Films that contain carbon compared by mean nearest-neighbour distance, work function, density of states near the Fermi level and surface energy

The table covers 13 films that contain carbon. Each row gives mean nearest-neighbour distance, work function, density of states near the Fermi level and surface energy as calculated with LDA, using the unnamed plane-wave code.

```
crystal           crystal structure    film  mean nearest-neighbour distance (Å)  work function (eV)  DOS within 0.2 eV of the Fermi level (states/eV per atom)  surface energy (J/m²)
Si4Ge3C(010)                     Cm   5.5 Å                               2.1307               5.130                                                       0.31                    1.1
TaGeC2(10-10)                P6_3mc  11.3 Å                               1.9693               4.994                                                       0.31                    1.9
MoSiC2(11-20)                P6_3mc   4.6 Å                               1.8483               4.935                                                       0.32                    2.1
WMo2C3(11-20)                 P-6m2   8.6 Å                               2.1055               4.710                                                       0.42                    4.1
SiSn2C(11-20)                   R3m   7.7 Å                               2.0984               4.541                                                       0.33                    0.8
TiWC2(11-20)                   R-3m   6.0 Å                               2.0401               4.502                                                       0.44                    3.6
Ti5WC6(100)                    C2/m  19.2 Å                               2.1001               4.378                                                       0.26                    2.0
Ti6C5N(010)                    C2/m   4.5 Å                               2.0784               4.345                                                       0.52                    4.3
Si2Pb3C(100)                  I-4m2   6.2 Å                               2.3981               4.242                                                       0.42                    0.4
TiMo3C2N2(11-20)              P-3m1   7.1 Å                               2.0543               4.188                                                       0.58                    3.5
TiTa3C3(11-20)                  R3m   4.6 Å                               2.0376               4.187                                                       0.70                    3.9
YTaC2(11-20)                   R-3m   4.9 Å                               2.1872               3.795                                                       0.50                    3.1
Nb2CN(10-10)                   R-3m   3.6 Å                               2.0478               3.771                                                       0.52                    2.8
```

Nb2CN(10-10) has the smallest work function, 3.771 eV, and Si4Ge3C(010) the largest, 5.130 eV. I see a tendency for the density of states near the Fermi level to be lower in crystals whose work function is larger. Against this tendency, MoSiC2(11-20) has a larger work function than Ti5WC6(100) (4.935 eV against 4.378 eV) and yet a higher density of states near the Fermi level (0.32 states/eV per atom against 0.26 states/eV per atom). One more counterexample involves YTaC2(11-20) and TiMo3C2N2(11-20). For YTaC2(11-20) the work function is 3.795 eV, and for TiMo3C2N2(11-20) it is 4.188 eV, so TiMo3C2N2(11-20) has the larger work function, but the density of states near the Fermi level of TiMo3C2N2(11-20) (0.58 states/eV per atom) is higher than that of YTaC2(11-20) (0.50 states/eV per atom). Averaged over the crystals that contain nitrogen, 3 in all, the work function is 4.101 eV. For the rest it is 4.541 eV. Nearly the same work function, 4.378 eV for Ti5WC6(100) and 4.345 eV for Ti6C5N(010), comes here with clearly different values of density of states near the Fermi level: 0.26 states/eV per atom and 0.52 states/eV per atom.